# Computed band gap and volume per atom across crystals of two elements

Runs with sX-LDA in VASP 6.6.1 give the band gap and volume per atom of 8 crystals of two elements shown below.

| crystal | structure | band gap (eV) | volume per atom (Å³) |
|---|---|---|---|
| AgAu | CsCl type | 0.000 | 17.402 |
| AlSb | NiAs type | 0.000 | 22.235 |
| AlAs | NiAs type | 0.000 | 17.259 |
| Hf3Pt | Pm-3n | 0.000 | 18.253 |
| Nb3Pt | Pm-3n | 0.000 | 16.756 |
| ZrS2 | CdI2 type | 1.228 | 22.104 |
| SnS2 | P6_3mc | 1.720 | 22.363 |
| SnS2 | CdI2 type | 1.908 | 22.389 |

As a rule, where the volume per atom is larger, the band gap is larger too. Exceptions exist, among them AlSb and ZrS2. The volume per atom of AlSb is larger (22.235 Å³ versus 22.104 Å³), while its band gap is smaller (0.000 eV versus 1.228 eV).

The band gap of AlSb, 0.000 eV, differs clearly from that of SnS2 (CdI2 type), 1.908 eV, although their volumes per atom are close (22.235 Å³ and 22.389 Å³). Splitting the table gives a mean volume per atom of 22.285 Å³ for the 3 crystals that contain sulfur and 18.381 Å³ for the rest.